## Minimum direct gap and formation energy of crystals of three elements

The following table gives calculated values for the minimum direct gap and formation energy of 16 crystals of three elements. All values come from HSE06 calculations performed in VASP 6.6.1.

```
crystal          structure  minimum direct gap (eV)  formation energy (eV/atom)
ZrSiO4            I4_1/amd                     6.81                       −3.34
CsCdF3    cubic perovskite                     6.51                       −2.57
MgZrO3                 R-3                     6.36                       −3.27
InAsF6                 R-3                     5.18                       −2.18
TiZnO3                 R-3                     4.87                       −2.57
Mg6SeS5              P-62m                     4.21                       −1.51
Ba3SnO4               Amm2                     3.23                       −2.31
CsSnI3                Cmcm                     2.52                       −1.09
NaBeP             P6_3/mmc                     2.48                       −0.53
CaCu2Se2             P-3m1                     1.84                       −1.04
TiIrAs        half-Heusler                     1.71                       −1.09
Zn6SeS5              P-62m                     1.43                       −0.59
In2BP3                Imm2                     1.33                       −0.14
B2PN                 P-4m2                     1.31                       −0.34
AgAsSe2                R3m                     1.06                       −0.05
Ga3InAs4             P-43m                     0.92                       −0.43
```

A larger minimum direct gap is usually accompanied by a lower formation energy in this table. Not every crystal fits. NaBeP has a larger minimum direct gap than TiIrAs (2.48 eV against 1.71 eV), but a higher formation energy (−0.53 eV/atom against −1.09 eV/atom). The minimum direct gap ranges from 0.92 eV for Ga3InAs4 to 6.81 eV for ZrSiO4.